The table below gives density of states near the Fermi level and Fermi velocity for 13 crystals that contain titanium, calculated with r2SCAN using GPAW 26.7.0. The structures used here are not relaxed with the same method. They were relaxed earlier with PBE. No calculation went into the mean atomic mass. It is derived from the formula of each crystal.

| crystal | DOS within 0.2 eV of the Fermi level (states/eV per atom) | mean Fermi velocity (×10⁵ m/s) | mean atomic mass (u) |
|---|---|---|---|
| TiAl (WC type) | 1.16 | 3.2 | 37 |
| TiCoAuMo (P4mm) | 0.95 | 2.8 | 100 |
| Ti2AlCu (Pmmm) | 0.90 | 3.3 | 47 |
| Ti2AlGa (Pmmm) | 0.74 | 3.6 | 48 |
| TiRu2Mo (P4/mmm) | 0.72 | 4.5 | 86 |
| TiGa (P4/mmm) | 0.63 | 4.7 | 59 |
| TiCu (P4/nmm) | 0.57 | 3.7 | 56 |
| TiCoRuW (P4mm) | 0.57 | 3.9 | 98 |
| TiTaSi2 (Pmm2) | 0.51 | 5.3 | 71 |
| TiTaSiGe (Cm) | 0.45 | 4.8 | 82 |
| TiTaGe2 (Pmm2) | 0.42 | 6.4 | 94 |
| TiZnGa2 (P4/mmm) | 0.27 | 7.0 | 63 |
| TiGe (P6_3/mmc) | 0.27 | 3.4 | 60 |

As a rule, the Fermi velocity is lower where the density of states near the Fermi level is higher. This is a tendency, not a strict law. Compare TiGa with TiGe. Although TiGa has the higher density of states near the Fermi level (0.63 states/eV per atom, against 0.27 states/eV per atom), its Fermi velocity of 4.7 ×10⁵ m/s is higher than the 3.4 ×10⁵ m/s of TiGe.